**Density of states near the Fermi level and distance to the site's neighbours of point defects in crystals that contain titanium, a worked exercise**

Here 6 point defects in crystals that contain titanium are set out with their density of states near the Fermi level and distance to the site's neighbours. None of these figures is measured: each was computed with optPBE-vdW in VASP.

| crystal | crystal structure | defect | DOS within 0.4 eV of the Fermi level (states/eV per atom) | mean distance to neighbours (Å) |
|---|---|---|---|---|
| Ti3In | P6_3/mmc | Zn-doped, cell of 24 atoms | 1.34 | 2.8949 |
| Ti2GaN | P6_3/mmc | 25% C | 0.45 | 2.1064 |
| Ti2In5 | P4/mbm | Cd-doped, cell of 28 atoms | 0.74 | 3.0841 |
| TiAl3 | Cu3Au type | Zr-doped, cell of 32 atoms | 0.55 | 2.8732 |
| TiPd2 | I4/mmm | Ni-doped, cell of 27 atoms | 0.68 | 2.8935 |
| Ti | hcp | Al-doped, cell of 36 atoms | 1.30 | 2.8785 |

The density of states near the Fermi level and the distance to the site's neighbours broadly rise together: the crystals with a higher density of states near the Fermi level are, for the most part, those with a larger distance to the site's neighbours. Compare Zn-doped Ti3In with Cd-doped Ti2In5: Zn-doped Ti3In has the higher density of states near the Fermi level, 1.34 states/eV per atom as against 0.74 states/eV per atom, and yet its distance to the site's neighbours (2.8949 Å) is smaller than that of Cd-doped Ti2In5 (3.0841 Å).